# Values of maximum shift of a host atom and outward shift of the neighbours for point defects in crystals that contain oxygen

The table lists maximum shift of a host atom and outward shift of the neighbours for 14 point defects in crystals that contain oxygen. All values were calculated with SevenNet-l3i5 in SevenNet 0.13.0.

| crystal | crystal structure | defect | max. shift of a host atom (Å) | mean outward shift of neighbours (Å) |
|---|---|---|---|---|
| MgZn3O4 | I-42m | Mg-on-Zn antisite (site 1 of 2), cell of 32 atoms | 0.020 | -0.020 |
| Zr3HfO8 | I-42m | Hf-on-Zr antisite (site 2 of 2), cell of 24 atoms | 0.034 | -0.033 |
| HfTiSO | P3m1 | S vacancy, cell of 35 atoms | 0.231 | -0.114 |
| WMoO6 | P4mm | W-on-Mo antisite, cell of 32 atoms | 0.018 | 0.007 |
| Mg5ZnO6 | Amm2 | Mg vacancy (site 2 of 5), cell of 47 atoms | 0.248 | 0.192 |
| SiGeO4 | C2 | O vacancy (site 3 of 5), cell of 35 atoms | 0.828 | -0.327 |
| IrRuO4 | Cmmm | O vacancy (next to 2 Ir and 1 Ru), −1.5% biaxial strain in the (100) plane, cell of 23 atoms | 0.147 | -0.032 |
| GaAgSn2O6 | R3 | Ga-on-Ag antisite, cell of 40 atoms | 0.363 | -0.361 |
| HfTiO4 | P2_1/m | Hf-on-Ti antisite, cell of 24 atoms | 0.448 | 0.082 |
| MnSnO3 | R-3 | Sn vacancy, cell of 39 atoms | 0.378 | 0.254 |
| MgZnO2 | P4/mmm | Zn vacancy, cell of 31 atoms | 0.131 | 0.124 |
| Na2TaNbO6 | R-3 | Nb vacancy, cell of 39 atoms | 0.596 | 0.092 |
| Zn5CdO6 | R3 | O vacancy (site 2 of 4), cell of 23 atoms | 0.465 | -0.198 |
| HfTi2VO8 | Cmm2 | O vacancy (site 4 of 4), cell of 23 atoms | 0.403 | 0.283 |

In this table, the outward shift of the neighbours does not clearly track the maximum shift of a host atom. At 0.283 Å, the outward shift of the neighbours of the O vacancy in HfTi2VO8 is the largest here. The outward shift of the neighbours of the Ga-on-Ag antisite in GaAgSn2O6, -0.361 Å, is the smallest.